Values of minimum optical phonon frequency, mean nearest-neighbour distance and maximum zone-centre phonon frequency without LO shift are given for 6 elemental crystals. All were calculated with r2SCAN in VASP.

| crystal | min. optical phonon at Γ (cm⁻¹) | mean nearest-neighbour distance (Å) | max. phonon at Γ, no LO shift (cm⁻¹) |
|---|---|---|---|
| Pt (hcp) | -27.4 | 2.738 | 174.14 |
| Ta (hcp) | -74.7 | 2.894 | 191.69 |
| Pd (P6_3/mmc) | 49.4 | 2.759 | 219.47 |
| Ti (P6/mmm) | 154.1 | 2.702 | 234.84 |
| Ge (C2/m) | 56.0 | 2.440 | 309.69 |
| B (R-3m) | 487.1 | 1.720 | 1193.41 |

The mean nearest-neighbour distance is largest for Ta (2.894 Å) and smallest for B (1.720 Å). The table shows a tendency for the mean nearest-neighbour distance to be smaller in crystals whose minimum optical phonon frequency is higher. An exception is Pd: its minimum optical phonon frequency is higher than that of Pt (49.4 cm⁻¹ against -27.4 cm⁻¹), but its mean nearest-neighbour distance is larger (2.759 Å against 2.738 Å). The table reports imaginary phonon frequencies as negative values. Any such value shows that the structure is not stable in its present form.